### Density of states near the Fermi level and Fermi velocity across a set of crystals of four elements

The table below gives the density of states near the Fermi level and Fermi velocity of 10 crystals of four elements, calculated with r2SCAN in VASP. Before these calculations, the structures had been relaxed with PBEsol, which is not the method used for the values here. One column is not a result of the calculations at all: the mean atomic mass is given by the formula.

| crystal | DOS within 0.2 eV of the Fermi level (states/eV per atom) | mean Fermi velocity (×10⁵ m/s) | mean atomic mass (u) |
|---|---|---|---|
| ZrHfAlNi (F-43m) | 1.6 | 2.10 | 88.85 |
| ErYInCd (F-43m) | 1.4 | 1.87 | 120.85 |
| LaHfCoAu (Amm2) | 0.8 | 3.65 | 143.33 |
| TaIrRuGe (P4mm) | 0.5 | 6.08 | 136.72 |
| CdHgTeSe (R3m) | 0.4 | 5.06 | 129.89 |
| MnCoTeSe (P3m1) | 0.4 | 4.17 | 80.11 |
| LiMgRhSn (F-43m) | 0.4 | 8.19 | 63.22 |
| GaCuAgPt (Pmmm) | 0.4 | 7.33 | 109.05 |
| InCuAuSn (P3m1) | 0.3 | 11.27 | 123.51 |
| NiPdSiGe (P4mm) | 0.3 | 6.69 | 66.46 |

In most cases, going to a crystal with a higher Fermi velocity brings a lower density of states near the Fermi level. TaIrRuGe and MnCoTeSe run against this: TaIrRuGe has the higher Fermi velocity (6.08 ×10⁵ m/s against 4.17 ×10⁵ m/s), yet its density of states near the Fermi level is higher (0.5 states/eV per atom against 0.4 states/eV per atom). Another pair that goes against the trend is LiMgRhSn and NiPdSiGe. The Fermi velocity of LiMgRhSn is higher, 8.19 ×10⁵ m/s versus 6.69 ×10⁵ m/s, but its density of states near the Fermi level of 0.4 states/eV per atom is higher than the 0.3 states/eV per atom of NiPdSiGe.